# Calculated band gap and effective electron mass for crystals that contain oxygen

We ran RPBE calculations in GPAW for 8 crystals that contain oxygen, and the table gives their band gap and effective electron mass. Structural relaxation was done beforehand, with PBE.

```
crystal,structure,band gap (eV),electron mass (mₑ)
Ba3HfTi2O9,Pmm2,2.18,0.828
Si2GeSnO8,P1,3.06,0.610
TiGeO4,Pmn2_1,1.62,0.585
Mg2HfSiO6,R3,5.00,0.577
Hf2SiGeO8,Immm,1.64,0.396
MgZn2O3,P3m1,1.32,0.219
SiGe2SnO8,P-1,1.43,0.190
Ga3InO6,Cm,1.44,0.189
```

- Crystals with a larger band gap mostly have a larger effective electron mass as well.
- Compare Mg2HfSiO6 with Ba3HfTi2O9. With 5.00 eV, Mg2HfSiO6 has a larger band gap than Ba3HfTi2O9 (2.18 eV), and still its effective electron mass of 0.577 mₑ is smaller than that of Ba3HfTi2O9, which is 0.828 mₑ.
- The same happens for Ga3InO6 and MgZn2O3. Although Ga3InO6 has the larger band gap of the two (1.44 eV for Ga3InO6, 1.32 eV for MgZn2O3), its effective electron mass is smaller, with 0.189 mₑ against 0.219 mₑ for MgZn2O3.

As usual for RPBE, the calculated band gaps are likely smaller than the measured ones. Calculations like these leave open whether every crystal can be made, and a few of them exist only on paper.